**Calculated band gaps for crystals of space group Cmc2_1**

For 9 crystals of space group Cmc2_1, band gaps as calculated with PBE using the unnamed plane-wave code. Unlike the other columns, mean atomic mass follows directly from the formula.

| crystal | mean atomic mass (u) | band gap (eV) |
|---|---|---|
| AlIn2As3 | 80 | 0.2 |
| SnBi2O5 | 77 | 1.7 |
| BeCd2S3 | 55 | 2.0 |
| Be3TeSe2 | 52 | 2.9 |
| WSi2C3 | 46 | 0.0 |
| Mg2CdS3 | 43 | 2.6 |
| Mg2ZnS3 | 35 | 3.0 |
| Zn2BeO3 | 31 | 2.1 |
| ScAl3N4 | 23 | 3.7 |

Band gap is largest for ScAl3N4 (3.7 eV) and smallest for WSi2C3 (0.0 eV). Where mean atomic mass is higher, band gap is mostly smaller. SnBi2O5 and WSi2C3 go against this. SnBi2O5 has the higher mean atomic mass (77 u against 46 u) but a larger band gap (1.7 eV against 0.0 eV).